### Bulk modulus, mean nearest-neighbour distance, formation energy and transverse speed of sound of crystals that contain tantalum

The table below lists the bulk modulus, mean nearest-neighbour distance, formation energy and transverse speed of sound of 12 crystals that contain tantalum, all calculated with PET-OMat-S in UPET.

```
crystal      structure  bulk modulus (GPa)  mean nearest-neighbour distance (Å)  formation energy (eV/atom)  transverse speed of sound (km/s)
TaGaCd2P4         Pmm2               62.43                                2.423                      -0.128                             1.860
TaNbSb2           Imm2              130.64                                2.805                      -0.030                             2.463
HfTaSi2           Pmmm              150.27                                2.658                      -0.323                             2.477
Ta3NiSi4            Pm              176.45                                2.429                      -0.328                             2.543
TaNb3AsP3           Cm              184.00                                2.549                      -0.880                             3.597
TaNbSiC            R3m              185.83                                2.326                      -0.409                             2.062
TaNbP2              Pc              196.95                                2.538                      -0.956                             3.596
TaNbCo12Mo2      P-6m2              227.01                                2.496                      -0.138                             3.328
Ta2W3Mo           Cmm2              246.79                                2.751                      -0.040                             2.364
Zr2TaMoB8         Pmmm              256.89                                2.027                      -0.741                             5.087
Ta3Nb3C5N           C2              262.40                                2.134                      -0.341                             3.659
TaW2Mo2C5        P-6m2              343.04                                2.200                      -0.218                             4.233
```

TaGaCd2P4 has the lowest bulk modulus in the set, 62.43 GPa, while that of TaW2Mo2C5 is the highest, at 343.04 GPa. As a rule, though not without exceptions, the transverse speed of sound is higher where the bulk modulus is higher. Ta2W3Mo and TaNb3AsP3 do not fit the pattern. The bulk modulus of Ta2W3Mo, 246.79 GPa, is higher than that of TaNb3AsP3, 184.00 GPa, but its transverse speed of sound is lower: 2.364 km/s versus 3.597 km/s. TaNbSiC and HfTaSi2 also go against the trend: TaNbSiC has the higher bulk modulus, 185.83 GPa against 150.27 GPa, yet its transverse speed of sound is lower than that of HfTaSi2, 2.062 km/s against 2.477 km/s. The 4 crystals that contain molybdenum have a mean bulk modulus of 268.43 GPa, against 168.62 GPa for the rest. Similar bulk moduli, 184.00 GPa for TaNb3AsP3 and 185.83 GPa for TaNbSiC, go here with clearly different transverse speeds of sound, 3.597 km/s and 2.062 km/s.